Crystals that contain niobium, mean nearest-neighbour distance, density and formation energy

The table lists mean nearest-neighbour distance, density and formation energy for 13 crystals that contain niobium, calculated with PET-OMat-S in UPET. The mean atomic mass is not a calculated result. It follows from the formula.

| crystal | structure | mean atomic mass (u) | mean nearest-neighbour distance (Å) | density (g/cm³) | formation energy (eV/atom) |
|---|---|---|---|---|---|
| NbW2 | Fmmm | 153.53 | 2.75 | 15.195 | −0.0416 |
| TaNbCoRu5 | Pmm2 | 104.77 | 2.70 | 12.087 | −0.1419 |
| Hf2TaNbWC5 | Cm | 87.47 | 2.23 | 12.571 | −0.6348 |
| Nb3V3GeSn | Pmm2 | 77.86 | 2.52 | 7.841 | −0.1403 |
| NbCu2 | cubic Laves | 73.33 | 2.59 | 8.762 | 0.1006 |
| Nb2Co3Ni | P6_3/mmc | 70.22 | 2.50 | 9.126 | −0.1462 |
| Nb5Si3 | I4/mcm | 68.60 | 2.57 | 6.989 | −0.6697 |
| TaNb2N3 | Amm2 | 68.13 | 2.23 | 10.228 | −1.1660 |
| NbNi3 | Pmmn | 67.25 | 2.53 | 9.034 | −0.2923 |
| TaNb3B4 | Pm-3m | 62.86 | 2.31 | 8.482 | −0.6193 |
| TaNb5N6 | P-6m2 | 60.79 | 2.22 | 9.261 | −1.0788 |
| Nb2CN | R-3m | 52.96 | 2.22 | 7.767 | −0.7810 |
| TiNbVN3 | P-6m2 | 38.96 | 2.14 | 6.558 | −1.2605 |

As a tendency, formation energy is higher in crystals whose mean nearest-neighbour distance is larger. Against the tendency: mean nearest-neighbour distance 2.57 Å for Nb5Si3 and 2.50 Å for Nb2Co3Ni, formation energy −0.6697 eV/atom and −0.1462 eV/atom. The formation energy of Nb5Si3 is thus lower despite its larger mean nearest-neighbour distance.

Mean nearest-neighbour distance: maximum 2.75 Å (NbW2), minimum 2.14 Å (TiNbVN3). Similar mean nearest-neighbour distance, different formation energy: NbCu2 (2.59 Å, 0.1006 eV/atom) and Nb5Si3 (2.57 Å, −0.6697 eV/atom).